### Calculated mean nearest-neighbour distance, density, bulk modulus and shear modulus for crystals that contain indium

Below are 17 crystals that contain indium. For each one, the table shows the mean nearest-neighbour distance, density, bulk modulus and shear modulus that come out of our MACE-MPA-0 calculations in MACE.

<table>
<tr><th>crystal</th><th>structure</th><th>mean nearest-neighbour distance (Å)</th><th>density (g/cm³)</th><th>bulk modulus (GPa)</th><th>shear modulus (GPa)</th></tr>
<tr><td>Na5InSe2S2</td><td>P2_1</td><td>2.697</td><td>2.9</td><td>22.2</td><td>9.3</td></tr>
<tr><td>ScInSi2O7</td><td>C2</td><td>1.729</td><td>4.1</td><td>150.2</td><td>64.7</td></tr>
<tr><td>In4AsP3</td><td>P-43m</td><td>2.602</td><td>4.8</td><td>65.1</td><td>26.3</td></tr>
<tr><td>InBAsP</td><td>I2_12_12_1</td><td>2.208</td><td>4.9</td><td>67.4</td><td>22.8</td></tr>
<tr><td>In6AsP2N3</td><td>P3m1</td><td>2.313</td><td>5.7</td><td>74.8</td><td>26.9</td></tr>
<tr><td>Ti12AlIn3N4</td><td>Im-3m</td><td>2.266</td><td>5.7</td><td>127.6</td><td>77.7</td></tr>
<tr><td>GaInTe2</td><td>P4/mmm</td><td>3.045</td><td>6.4</td><td>43.8</td><td>19.1</td></tr>
<tr><td>In2SbAs</td><td>P4/nmm</td><td>2.840</td><td>6.8</td><td>51.7</td><td>16.8</td></tr>
<tr><td>TiInN2</td><td>C2/m</td><td>2.154</td><td>6.9</td><td>186.8</td><td>75.0</td></tr>
<tr><td>GaInN2</td><td>P4/mmm</td><td>2.242</td><td>7.7</td><td>183.6</td><td>105.5</td></tr>
<tr><td>In2CO</td><td>Imma</td><td>2.368</td><td>7.7</td><td>129.6</td><td>46.1</td></tr>
<tr><td>In3AuSn</td><td>Cm</td><td>3.076</td><td>8.6</td><td>38.1</td><td>7.6</td></tr>
<tr><td>TaInB4</td><td>Pmmm</td><td>2.032</td><td>9.2</td><td>204.3</td><td>68.2</td></tr>
<tr><td>In3Au3Sb2</td><td>Pmm2</td><td>2.788</td><td>9.3</td><td>52.1</td><td>8.0</td></tr>
<tr><td>In3Ru2Pb</td><td>Pmma</td><td>2.783</td><td>9.3</td><td>87.0</td><td>37.9</td></tr>
<tr><td>In3Ru2Pb</td><td>Pmna</td><td>2.793</td><td>9.3</td><td>87.3</td><td>40.9</td></tr>
<tr><td>InCo4Bi</td><td>P-6m2</td><td>2.493</td><td>10.6</td><td>119.1</td><td>31.7</td></tr>
</table>

Bulk modulus and mean nearest-neighbour distance tend to pull in opposite directions here: a higher bulk modulus usually comes with a smaller mean nearest-neighbour distance. Compare In2CO with InBAsP. With 129.6 GPa against 67.4 GPa, In2CO has the higher bulk modulus, yet its mean nearest-neighbour distance of 2.368 Å comes out larger than the 2.208 Å we find for InBAsP. In3AuSn has the largest mean nearest-neighbour distance in the table, 3.076 Å, and ScInSi2O7 has the smallest, 1.729 Å.